Results for crystals that contain titanium: densities of states near the Fermi level

Below you will find densities of states near the Fermi level of 11 crystals that contain titanium. The numbers come from WC calculations run in Quantum ESPRESSO 7.5. Structural relaxation was done separately and earlier, with PBEsol. The average atomic mass needs no calculation of this kind, since the formula fixes it.

```
crystal,mean atomic mass (u),DOS within 0.2 eV of the Fermi level (states/eV per atom)
BaTiSe3 (P4mm),84.4,0.255
La2ScTiO6 (P4/mmm),46.7,0.382
LaTi2BiO6 (R32),54.0,0.407
TiTaNb2N4 (P4/mmm),58.8,0.448
Ti5Si3Ge2 (P2/m),46.9,0.557
TiNbO4 (I-4m2),34.1,0.580
Ti3TaSi4 (Pmmm),54.6,0.597
TiFe3N (Pm-3m),45.9,0.765
TiFe2BiO6 (R3),46.5,0.765
Ti3Co3SiGe2 (P-6),54.9,0.767
Ti6AgIr (Pm-3),73.4,1.305
```

We could not find any clear link between density of states near the Fermi level and mean atomic mass in these results. The density of states near the Fermi level is highest for Ti6AgIr, at 1.305 states/eV per atom, and lowest for BaTiSe3, at 0.255 states/eV per atom.